**The maximum shift of a host atom, defect formation energy and density of states near the Fermi level of point defects in crystals that contain arsenic**

In the table, 18 point defects in crystals that contain arsenic appear with their maximum shift of a host atom, defect formation energy and density of states near the Fermi level. Each value was calculated with r2SCAN in the unnamed code.

```
crystal      crystal structure                                            defect  max. shift of a host atom (Å)  defect formation energy (eV)  DOS within 0.4 eV of the Fermi level (states/eV per atom)
La2Al2GaAs                Imm2               As-on-Ga antisite, cell of 30 atoms                           0.07                        -0.216                                                       0.35
LaAs                 rock salt                      As vacancy, cell of 31 atoms                           0.08                         0.070                                                       0.27
GaInBAs3                  P3m1               In-on-Ga antisite, cell of 24 atoms                           0.12                         0.597                                                       0.04
Ti4As3                   I-43d               As-on-Ti antisite, cell of 28 atoms                           0.23                         0.947                                                       0.68
Cu3AsS4                  P-43m                As-on-S antisite, cell of 32 atoms                           0.11                         1.074                                                       0.38
Al3InSbAs2P               Amm2                Sb-on-P antisite, cell of 32 atoms                           0.25                         1.136                                                       0.35
ZrHfSbAs                P6_3mc               Sb-on-As antisite, cell of 32 atoms                           0.15                         1.609                                                       0.30
In7Sb2As5                 Immm        In vacancy (site 3 of 4), cell of 27 atoms                           0.15                         1.726                                                       0.56
ScPd7As2                I4/mmm                      As vacancy, cell of 29 atoms                           0.11                         1.763                                                       0.34
Ga6InSb5As2                R3m                 As interstitial, cell of 43 atoms                           1.54                         2.217                                                       0.10
CaFe2As2                I4/mmm                  C interstitial, cell of 26 atoms                           0.46                         2.244                                                       0.54
Hg2AsI                     R3m                       I vacancy, cell of 27 atoms                           0.47                         2.476                                                       0.16
Ga4Sb2AsP                   Cm                      As vacancy, cell of 31 atoms                           2.49                         2.735                                                       0.18
LaOs4As12                 Im-3                      Os vacancy, cell of 33 atoms                           0.03                         2.897                                                       0.18
ZrPdAs                   P-62m                 As interstitial, cell of 28 atoms                           1.24                         2.952                                                       0.44
Nb2AsC                P6_3/mmc                      Nb vacancy, cell of 31 atoms                           0.09                         3.240                                                       0.28
Nb8As3P5                    Cm  P-on-Nb antisite (site 7 of 8), cell of 32 atoms                           0.12                         4.582                                                       0.35
TaNbAsP                   Imm2                       P vacancy, cell of 35 atoms                           0.06                         4.671                                                       0.28
```

In this table, the maximum shift of a host atom and the defect formation energy showed no clear relation to each other. The largest maximum shift of a host atom in the table belonged to the As vacancy in Ga4Sb2AsP, at 2.49 Å, while the Os vacancy in LaOs4As12 had the smallest maximum shift of a host atom, at 0.03 Å.